## Lattice parameter a and maximum zone-centre phonon frequency without LO shift of crystals of the CsCl type that contain platinum

Below are 7 crystals of the CsCl type that contain platinum. For each, the lattice parameter a and maximum zone-centre phonon frequency without LO shift are given. The values come from PBE calculations in VASP.

| crystal | a (Å) | max. phonon at Γ, no LO shift (cm⁻¹) |
|---|---|---|
| HfPt | 3.33 | 98.9 |
| ZrPt | 3.35 | 116.7 |
| CoPt | 3.01 | 195.4 |
| TiPt | 3.18 | 137.8 |
| AlPt | 3.09 | 210.2 |
| ScPt | 3.31 | 156.9 |
| FePt | 3.06 | 158.6 |

ZrPt has the largest lattice parameter a in the table, 3.35 Å. CoPt has the smallest lattice parameter a, 3.01 Å. As a rule, the lattice parameter a is smaller where the maximum zone-centre phonon frequency without LO shift is higher. The rule is not strict.

An exception: ZrPt has a higher maximum zone-centre phonon frequency without LO shift than HfPt (116.7 cm⁻¹ against 98.9 cm⁻¹). Its lattice parameter a is larger all the same (3.35 Å against 3.33 Å). The lattice parameter a is not monotonic in TiPt 3.18 Å, ZrPt 3.35 Å, HfPt 3.33 Å, although only one element changes down the group.